MACE-MPA-0 calculations in MACE gave the maximum zone-centre phonon frequency without LO shift, shear modulus, formation energy and bulk modulus listed here for 14 crystals that contain platinum.

| crystal | max. phonon at Γ, no LO shift (cm⁻¹) | shear modulus (GPa) | formation energy (eV/atom) | bulk modulus (GPa) |
|---|---|---|---|---|
| CuPtRuMo9 (P4mm) | 205.81 | 33.11 | 0.101 | 229.8 |
| Au8Pt (I4/mmm) | 121.60 | 24.38 | 0.013 | 146.4 |
| CoNi6Pt (P4/mmm) | 254.13 | 100.11 | -0.030 | 221.7 |
| CoNi2Pt (Pmmm) | 232.76 | 89.54 | -0.030 | 208.0 |
| Co3Pt2Mo5 (P4/mmm) | 219.03 | 118.62 | -0.080 | 279.9 |
| NiPt (P4/mmm) | 214.98 | 84.78 | -0.094 | 223.3 |
| Fe5Ni4Pt3 (Pm) | 228.38 | 80.40 | -0.132 | 190.2 |
| AlCu9Pt2 (P4/mmm) | 278.11 | 50.19 | -0.154 | 144.8 |
| Mn3Ni8Pt (C2/m) | 282.71 | 102.08 | -0.165 | 191.3 |
| FePtSiGe (P2_1) | 377.42 | 38.66 | -0.293 | 112.0 |
| Co3PtSiGe3 (Pm) | 355.20 | 72.29 | -0.361 | 159.8 |
| CoPtSiGe (P2_1/m) | 345.36 | 71.65 | -0.506 | 170.4 |
| Al3Pt4Ir (P3m1) | 368.95 | 60.78 | -0.654 | 196.1 |
| Zr2FePt3 (R-3m) | 276.82 | 85.99 | -0.738 | 198.3 |

CuPtRuMo9 has the highest formation energy in the table, 0.101 eV/atom, and Zr2FePt3 the lowest, -0.738 eV/atom. In most pairs of crystals, the one with the higher formation energy has the lower maximum zone-centre phonon frequency without LO shift. The trend fails for FePtSiGe against Zr2FePt3. With the higher formation energy (-0.293 eV/atom against -0.738 eV/atom), FePtSiGe has the higher maximum zone-centre phonon frequency without LO shift (377.42 cm⁻¹ against 276.82 cm⁻¹). Calculations of this kind leave open whether all these crystals can be made. Some are known only on paper.